Calculated minimum direct gap and effective hole mass of crystals of space group Pmm2 that contain nitrogen

In the table below, 14 crystals of space group Pmm2 that contain nitrogen are listed together with their minimum direct gap and effective hole mass, which were calculated with PBEsol using VASP. The values of the mean atomic mass follow directly from the chemical formula and are not calculated results.

```
crystal,minimum direct gap (eV),hole mass (mₑ),mean atomic mass (u)
YSc3AlInN6,0.736,0.441,37.47
Sc3Al2GaN6,0.839,0.447,28.55
B4P3N,0.502,0.288,18.77
AlGa3P3N,0.597,0.223,42.88
Sc2AlIn3N6,1.115,0.477,45.45
Sc7GaN8,2.309,2.275,31.03
YScAl2N4,0.842,0.421,30.48
YAl2InN4,1.267,0.373,39.21
Al2GaBN4,2.920,0.700,23.82
TaNb3N4,0.630,0.858,64.46
YSc3Al2N6,0.408,0.385,30.15
ScInN2,1.381,0.556,46.95
Sc3Al2InN6,0.940,0.458,32.31
Sc2AlInN4,1.433,0.577,35.97
```

The smallest effective hole mass is obtained for AlGa3P3N, with 0.223 mₑ, and the largest for Sc7GaN8, with 2.275 mₑ. Crystals with a larger minimum direct gap mostly have a larger effective hole mass as well. YAl2InN4 and TaNb3N4 run against this tendency. Although YAl2InN4 has the larger minimum direct gap (1.267 eV, compared with 0.630 eV for TaNb3N4), its effective hole mass of 0.373 mₑ is smaller than the 0.858 mₑ of TaNb3N4.